### Computed distance to the site's neighbours and change in volume per atom of fluorine-doped crystals

We calculate the distance to the site's neighbours and change in volume per atom of 9 fluorine-doped crystals with PBEsol, using the unnamed plane-wave code, and collect the results in the table below.

```json
[
  {"crystal": "SnO2", "crystal structure": "I4_1/amd", "defect": "F-doped, cell of 30 atoms", "mean distance to neighbours (Å)": 2.2572, "change in volume (%)": 2.418},
  {"crystal": "ZrTiPb2O6", "crystal structure": "Pmm2", "defect": "F-doped, cell of 40 atoms", "mean distance to neighbours (Å)": 2.2082, "change in volume (%)": 0.269},
  {"crystal": "Ta2VO6", "crystal structure": "P4_2/mnm", "defect": "F-doped, cell of 36 atoms", "mean distance to neighbours (Å)": 2.1912, "change in volume (%)": 0.355},
  {"crystal": "NaCu7O4", "crystal structure": "C2/m", "defect": "F-doped, cell of 24 atoms", "mean distance to neighbours (Å)": 2.1766, "change in volume (%)": -1.602},
  {"crystal": "MgZn7O8", "crystal structure": "P3m1", "defect": "F-doped, cell of 48 atoms", "mean distance to neighbours (Å)": 2.1717, "change in volume (%)": 1.325},
  {"crystal": "AlInO3", "crystal structure": "R32", "defect": "F-doped, cell of 40 atoms", "mean distance to neighbours (Å)": 2.1649, "change in volume (%)": 1.503},
  {"crystal": "TiO2", "crystal structure": "P4_2/mnm", "defect": "F-doped, cell of 24 atoms", "mean distance to neighbours (Å)": 2.1394, "change in volume (%)": 1.161},
  {"crystal": "Ca2CuO3", "crystal structure": "Immm", "defect": "F-doped, cell of 30 atoms", "mean distance to neighbours (Å)": 2.0130, "change in volume (%)": 1.164},
  {"crystal": "MnHO2", "crystal structure": "P2_1/c", "defect": "F-doped, cell of 32 atoms", "mean distance to neighbours (Å)": 1.5426, "change in volume (%)": 1.544}
]
```

For these crystals, knowing the change in volume per atom tells us little about the distance to the site's neighbours.